## Band gaps of crystals of space group P4_2/mnm that contain oxygen

Let us work through a set of 6 crystals of space group P4_2/mnm that contain oxygen. Their band gaps were calculated with Quantum ESPRESSO at the r2SCAN level and are listed below. Keep in mind that the geometries come from an earlier relaxation with PBEsol. The mean atomic mass listed here follows from the formula and does not depend on the calculations.

```
crystal  mean atomic mass (u)  band gap (eV)
WO2                        72           0.00
TiO2                       27           2.37
ZrO2                       41           4.21
BeO                        13           7.94
MoO2                       43           0.00
TcO2                       43           0.00
```

Comparing the columns, crystals with a higher mean atomic mass mostly have a smaller band gap. An exception appears with ZrO2 and TiO2. Although ZrO2 has the higher mean atomic mass (41 u against 27 u), its band gap of 4.21 eV is larger than the 2.37 eV of TiO2.